Calculations with LDA, performed in GPAW 26.7.0, provide the Debye temperature and volume per atom of the 11 crystals that contain silicon shown below.

\begin{tabular}{lrr}
\hline
crystal & elastic Debye temperature (K) & volume per atom (Å³) \\
\hline
SiSe2 (I-42d) & 222 & 24.33 \\
SiSn (wurtzite) & 327 & 26.19 \\
Si5Sn3 (P-4m2) & 363 & 24.46 \\
Si3Sn (R-3m) & 415 & 22.70 \\
NbSiC2 (P-4m2) & 463 & 11.97 \\
Al3Ru4Si (Im-3m) & 555 & 12.63 \\
TiSiSe (P4/nmm) & 555 & 15.37 \\
TiSiC2 (P-4m2) & 597 & 11.40 \\
VSiGe (I4mm) & 630 & 13.13 \\
SiSn3O8 (R-3) & 650 & 9.79 \\
Mg2SiGeO6 (R3) & 815 & 9.08 \\
\hline
\end{tabular}

Of the crystals listed, Mg2SiGeO6 has the highest Debye temperature, at 815 K, and SiSe2 has the lowest, at 222 K. Crystals with a higher Debye temperature generally have a smaller volume per atom. The tendency does not hold for VSiGe and NbSiC2: VSiGe has the higher Debye temperature of the two, 630 K against 463 K, but its volume per atom, 13.13 Å³, is larger than that of NbSiC2, 11.97 Å³.